Calculated band gaps across crystals of space group I-4m2 that contain oxygen

For 16 crystals of space group I-4m2 that contain oxygen, the table gives the band gaps that GPAW yields at the PBE level. A relaxation with LDA precedes these calculations and fixes the structures. The formula alone fixes the mean atomic mass, so the calculations do not affect it.

| crystal | mean atomic mass (u) | band gap (eV) |
|---|---|---|
| LuTaO4 | 70.0 | 2.63 |
| NbWO4 | 56.8 | 0.00 |
| YTaO4 | 55.6 | 2.68 |
| HfGeO4 | 52.5 | 3.29 |
| ScTaO4 | 48.3 | 2.79 |
| TaAlO4 | 45.3 | 2.35 |
| LuTaSi2O8 | 45.0 | 3.65 |
| MoGeO4 | 38.8 | 0.00 |
| TiSnO4 | 38.4 | 2.36 |
| NbGeO4 | 38.3 | 0.00 |
| ZrGeO4 | 38.0 | 3.33 |
| YTaSi2O8 | 37.8 | 3.60 |
| ScTaSi2O8 | 34.2 | 3.82 |
| ZrTiO4 | 33.8 | 2.34 |
| TaAlSi2O8 | 32.7 | 4.01 |
| NbSiO4 | 30.8 | 0.00 |

In this table, the band gap and the mean atomic mass show no clear relation. As is usual for PBE, the calculated band gaps tend to fall below measured values. The calculations do not tell whether each of these crystals can actually be made. Some of them exist only on paper.